Computed maximum shift of a host atom and outward shift of the neighbours of silicon vacancies

The maximum shift of a host atom and outward shift of the neighbours shown in the table for 12 silicon vacancies are not measured but computed, using PET-OMat-S as implemented in UPET 0.3.1.

\begin{tabular}{lrrrr}
\hline
crystal & crystal structure & defect & max. shift of a host atom (Å) & mean outward shift of neighbours (Å) \\
\hline
Si7Ge & P-43m & Si vacancy (next to 4 Si), cell of 31 atoms & 0.454 & -0.35 \\
Si13Ge & R3m & Si vacancy (site 1 of 13), cell of 41 atoms & 0.705 & -0.33 \\
SiAs2 & Pa-3 & Si vacancy, cell of 23 atoms & 0.083 & -0.07 \\
Cr2MoSi6 & C222 & Si vacancy (next to 2 Cr, 3 Mo and 5 Si), cell of 35 atoms & 0.145 & -0.04 \\
Ti4Si3Ge & Fmmm & Si vacancy (next to 4 Si and 8 Ti), cell of 31 atoms & 0.033 & -0.01 \\
LaTi3Si4 & Pm & Si vacancy (site 3 of 4), cell of 31 atoms & 0.140 & 0.02 \\
Si5Ge2C3 & Cm & Si vacancy (site 5 of 5), cell of 29 atoms & 1.813 & 0.04 \\
Ni2Si3 & P6\_3/mmc & Si vacancy (6-fold site), cell of 39 atoms & 0.055 & 0.05 \\
TiSi5C6 & P3m1 & Si vacancy (site 2 of 5), cell of 47 atoms & 0.246 & 0.24 \\
TiSiO4 & Cmmm & Si vacancy, cell of 23 atoms & 0.480 & 0.24 \\
Si4SnC5 & P3m1 & Si vacancy (site 1 of 4), cell of 29 atoms & 0.387 & 0.33 \\
BaPtSi3 & I4mm & Si vacancy (5-fold site), cell of 24 atoms & 0.406 & 0.40 \\
\hline
\end{tabular}

In this table, the maximum shift of a host atom and the outward shift of the neighbours show no clear relation to each other. The two ends of the table in maximum shift of a host atom are the Si vacancy in Si5Ge2C3, with 1.813 Å, and the Si vacancy in Ti4Si3Ge, with 0.033 Å, the former having the largest maximum shift of a host atom and the latter the smallest maximum shift of a host atom. If we separate out the 3 crystals that contain carbon, their mean maximum shift of a host atom is 0.815 Å, while the others average 0.278 Å.